Calculations with PBEsol, performed in Quantum ESPRESSO 7.5, yield the density of states near the Fermi level and defect formation energy of the 14 point defects in crystals that contain arsenic listed below.

```
crystal	crystal structure	defect	DOS within 0.4 eV of the Fermi level (states/eV per atom)	defect formation energy (eV)
Ni2AsP	P-6m2	Ni interstitial, cell of 37 atoms	0.5	0.6
In4AsP3	R-3m	P-on-In antisite (next to 6 P), cell of 32 atoms	0.4	0.5
Rh2As	antifluorite	As-on-Rh antisite, cell of 24 atoms	0.3	1.5
Cu2As	P4/nmm	N interstitial, cell of 25 atoms	0.3	2.4
TlPd5As	P4/mmm	Tl-on-Pd antisite (12-fold site), cell of 28 atoms	0.3	1.7
LiMnAs	P4/nmm	As-on-Mn antisite, cell of 24 atoms	0.3	1.7
ZrZn4As2P2	P4/mmm	As vacancy (4-fold site), cell of 35 atoms	0.3	2.9
Li2AlAuAs2	R3m	Au-on-Al antisite, cell of 24 atoms	0.2	0.2
Ga2InSb2As	P3m1	As interstitial, cell of 25 atoms	0.2	1.8
ScAs	rock salt	F interstitial, cell of 33 atoms	0.2	-1.5
ZnGeAsP	R3m	F interstitial, cell of 29 atoms	0.1	-1.5
Al2Ga2AsN3	Pm	N vacancy (site 1 of 3), cell of 31 atoms	0.1	2.7
BAsC2	Pmm2	B vacancy, +1% biaxial strain in the (100) plane, cell of 31 atoms	0.1	1.0
Al3InAsN3	P3m1	As-on-N antisite (next to 1 Al), +3% biaxial strain in the (0001) plane, cell of 32 atoms	0.1	2.4
```

The density of states near the Fermi level gives no reliable indication of the defect formation energy in this set. All defects considered are neutral. Their energies are given for exchange of atoms with the pure elements.